**Crystals with the hcp structure compared by maximum zone-centre phonon frequency without LO shift and lattice parameter c**

What follows is a table of 11 crystals with the hcp structure. For each, the maximum zone-centre phonon frequency without LO shift and lattice parameter c come from calculations with MACE-MPA-0, carried out in MACE 0.3.16.

| crystal | max. phonon at Γ, no LO shift (cm⁻¹) | c (Å) |
|---|---|---|
| Y | 105.27 | 5.68 |
| Na | 120.60 | 6.09 |
| Yb | 63.60 | 6.33 |
| Zr | 108.11 | 5.19 |
| Os | 170.65 | 4.33 |
| Cd | 84.66 | 5.78 |
| W | 142.41 | 5.04 |
| Fe | 201.44 | 3.91 |
| Mg | 222.26 | 5.18 |
| Co | 245.62 | 4.03 |
| Nb | 195.15 | 5.31 |

Of all the crystals in the table, Co has the highest maximum zone-centre phonon frequency without LO shift, at 245.62 cm⁻¹, and Yb has the lowest, at 63.60 cm⁻¹. As a rule of thumb, the lattice parameter c runs against the maximum zone-centre phonon frequency without LO shift here. A crystal whose maximum zone-centre phonon frequency without LO shift is higher mostly has a lattice parameter c that is smaller. One exception is Na. Its maximum zone-centre phonon frequency without LO shift of 120.60 cm⁻¹ is higher than the 105.27 cm⁻¹ of Y, but its lattice parameter c, at 6.09 Å, is larger than that of Y, at 5.68 Å. Mg and Os also go against the trend. Although Mg has the higher maximum zone-centre phonon frequency without LO shift of the two (222.26 cm⁻¹ versus 170.65 cm⁻¹), the lattice parameter c of Mg is larger: 5.18 Å, compared with 4.33 Å for Os.